## Sheets that contain selenium: mean nearest-neighbour distance and band gap

We calculate the mean nearest-neighbour distance and band gap of 7 sheets that contain selenium with PBEsol, using Quantum ESPRESSO, and collect the results in the table below.

```
crystal     mean nearest-neighbour distance (Å)  band gap (eV)
Sn3SeS5                                    2.58           1.35
WMoTeSe3                                   2.55           1.32
TaMoSe4                                    2.54           0.00
TiWSe2S2                                   2.45           0.00
W2Mo2Se5S3                                 2.44           1.67
Ge4Se3S5                                   2.43           0.00
Mo4TeSeS6                                  2.42           1.59
```

Across the table, band gap and mean nearest-neighbour distance vary without a clear pattern between them. On average, the band gap comes to 1.15 eV for the 4 crystals that contain molybdenum and to 0.45 eV for the rest.